### Overview of Poisson's ratio, transverse speed of sound, volume per atom and shear modulus in crystals of space group P-6m2 that contain antimony

Each row below is one of 13 crystals of space group P-6m2 that contain antimony, with its Poisson's ratio, transverse speed of sound, volume per atom and shear modulus as calculated by UPET using PET-MAD-S 1.6.

```
crystal     Poisson's ratio  transverse speed of sound (km/s)  volume per atom (Å³)  shear modulus (GPa)
InAu2Sb               0.365                             1.467                 22.65                   25
InCu2Sb               0.358                             1.796                 18.71                   26
LaPtSb                0.351                             1.669                 25.53                   28
Li2Be2SbAs            0.246                             2.851                 17.73                   29
Mo2SbP                0.239                             3.540                 16.83                  107
Sr2Ag2SbAs            0.237                             2.237                 26.76                   30
Ti4InSbC2             0.226                             3.679                 14.95                   85
Ti4AlSbC2             0.221                             4.243                 14.37                   95
Ba2Ag2BiSb            0.214                             1.959                 32.52                   27
BaLiSb                0.211                             2.169                 32.20                   22
K2ZnCdSb2             0.205                             2.088                 32.78                   18
K2Be2SbAs             0.198                             2.950                 25.26                   28
Na2Be2SbAs            0.196                             2.908                 20.93                   29
```

On the whole, volume per atom and shear modulus move in opposite directions here: a larger volume per atom usually comes with a lower shear modulus. The trend does not hold for Sr2Ag2SbAs and InCu2Sb. Sr2Ag2SbAs has a larger volume per atom than InCu2Sb (26.76 Å³ and 18.71 Å³). Its shear modulus of 30 GPa is still higher than the 26 GPa of InCu2Sb. Among the crystals in the table, K2ZnCdSb2 has the largest volume per atom at 32.78 Å³, and Ti4AlSbC2 has the smallest at 14.37 Å³. Along Li2Be2SbAs 17.73 Å³, Na2Be2SbAs 20.93 Å³, K2Be2SbAs 25.26 Å³, where one element descends its group, the volume per atom climbs steadily from one member to the next. Of the crystals in the table, 3 contain indium. Their mean volume per atom is 18.77 Å³, while the rest average 24.49 Å³.